Here are 11 crystals of space group Pmn2_1 with their density and mean nearest-neighbour distance. These values come from MACE-MPA-0 calculations run in MACE. Only the mean atomic mass is not a result of the calculations, since it is just the formula weight divided by the number of atoms.

```json
[
  {"crystal": "TiCrO4", "density (g/cm³)": 4.03, "mean atomic mass (u)": 27.3, "mean nearest-neighbour distance (Å)": 1.9138},
  {"crystal": "In2AsN", "density (g/cm³)": 6.10, "mean atomic mass (u)": 79.6, "mean nearest-neighbour distance (Å)": 2.3130},
  {"crystal": "Cu2HgSiO4", "density (g/cm³)": 6.87, "mean atomic mass (u)": 52.5, "mean nearest-neighbour distance (Å)": 1.8172},
  {"crystal": "TiCo2MoSi2", "density (g/cm³)": 6.96, "mean atomic mass (u)": 53.0, "mean nearest-neighbour distance (Å)": 2.3622},
  {"crystal": "MnFeB2", "density (g/cm³)": 7.04, "mean atomic mass (u)": 33.1, "mean nearest-neighbour distance (Å)": 1.9438},
  {"crystal": "MnRuP2", "density (g/cm³)": 7.26, "mean atomic mass (u)": 54.5, "mean nearest-neighbour distance (Å)": 2.3121},
  {"crystal": "CoNiGe2", "density (g/cm³)": 8.16, "mean atomic mass (u)": 65.7, "mean nearest-neighbour distance (Å)": 2.3414},
  {"crystal": "GaNi2Sb", "density (g/cm³)": 8.25, "mean atomic mass (u)": 77.2, "mean nearest-neighbour distance (Å)": 2.4671},
  {"crystal": "PdRuGe2", "density (g/cm³)": 9.34, "mean atomic mass (u)": 88.2, "mean nearest-neighbour distance (Å)": 2.4945},
  {"crystal": "HfPtGe2", "density (g/cm³)": 11.81, "mean atomic mass (u)": 129.7, "mean nearest-neighbour distance (Å)": 2.6297},
  {"crystal": "CoPtW2P2", "density (g/cm³)": 14.08, "mean atomic mass (u)": 113.9, "mean nearest-neighbour distance (Å)": 2.2555}
]
```

Mean atomic mass and mean nearest-neighbour distance broadly move in the same direction in this set: a higher mean atomic mass tends to come with a larger mean nearest-neighbour distance. Compare CoPtW2P2 with TiCo2MoSi2. Although CoPtW2P2 has the higher mean atomic mass, 113.9 u against 53.0 u, its mean nearest-neighbour distance of 2.2555 Å is smaller than that of TiCo2MoSi2, 2.3622 Å. In this set, HfPtGe2 has the largest mean nearest-neighbour distance, 2.6297 Å, and Cu2HgSiO4 the smallest, 1.8172 Å. Cu2HgSiO4 and TiCo2MoSi2 have nearly the same mean atomic mass (52.5 u and 53.0 u), but their mean nearest-neighbour distance differs clearly: 1.8172 Å against 2.3622 Å.